The table below covers 6 crystals of the CsCl type that contain rhodium. Its columns give the mean nearest-neighbour distance, Young's modulus and density. None of these values was measured. They come from PBEsol calculations in Quantum ESPRESSO.

| crystal | mean nearest-neighbour distance (Å) | Young's modulus (GPa) | density (g/cm³) |
|---|---|---|---|
| ScRh | 2.757 | 164.22 | 7.602 |
| YRh | 2.931 | 101.72 | 8.216 |
| BeRh | 2.385 | 294.41 | 8.892 |
| MnRh | 2.589 | 243.67 | 9.815 |
| FeRh | 2.570 | 238.76 | 10.083 |
| ZnRh | 2.574 | 220.35 | 10.648 |

Crystals with a higher Young's modulus tend to have a smaller mean nearest-neighbour distance. MnRh and FeRh break the pattern. MnRh has the higher Young's modulus, at 243.67 GPa against 238.76 GPa. Its mean nearest-neighbour distance, 2.589 Å, is larger than the 2.570 Å of FeRh. The Young's modulus spans a range from 101.72 GPa for YRh to 294.41 GPa for BeRh.